### Results for point defects in crystals that contain aluminium: change in volume per atom and distance to the site's neighbours

The table lists 12 point defects in crystals that contain aluminium with their change in volume per atom and distance to the site's neighbours. We calculated these values with PET-OMat-S, using UPET.

\begin{tabular}{lrrrr}
\hline
crystal & crystal structure & defect & change in volume (\%) & mean distance to neighbours (Å) \\
\hline
AlRu & CsCl type & 3.7\% Sc & 0.907 & 2.700 \\
ScAlO3 & R3c & Ti-doped, cell of 40 atoms & -0.547 & 2.044 \\
Al & fcc & 3.7\% Ta & 0.439 & 2.841 \\
AlGa3Bi2As2 & Pm & 16.7\% Si & 0.253 & 2.633 \\
AlCoIr2 & P-3m1 & Fe-doped, cell of 32 atoms & 0.202 & 2.703 \\
Zn2Al3Ni5 & P4/mmm & 20\% Fe & 1.281 & 2.591 \\
TiAl & Pmmm & 8.33\% Zn & -0.423 & 2.886 \\
NbAl10Mo & R-3 & Ga-doped, cell of 48 atoms & 0.188 & 2.828 \\
AlTlAsP & P3m1 & Cd-doped, cell of 36 atoms & -0.848 & 2.590 \\
Ta3AlC2 & P6\_3/mmc & 16.7\% Zr & 2.981 & 2.254 \\
Al2NiCu & P4/mmm & 12.5\% Ga & 0.384 & 2.720 \\
Al6Ni3PtRu2 & P4/mmm & Fe-doped, cell of 48 atoms & -0.591 & 2.706 \\
\hline
\end{tabular}

The distance to the site's neighbours reaches its maximum of 2.886 Å for TiAl with 8.33% Zn. Its minimum, 2.044 Å, belongs to Ti-doped ScAlO3. The change in volume per atom and the distance to the site's neighbours show no clear relation in this table.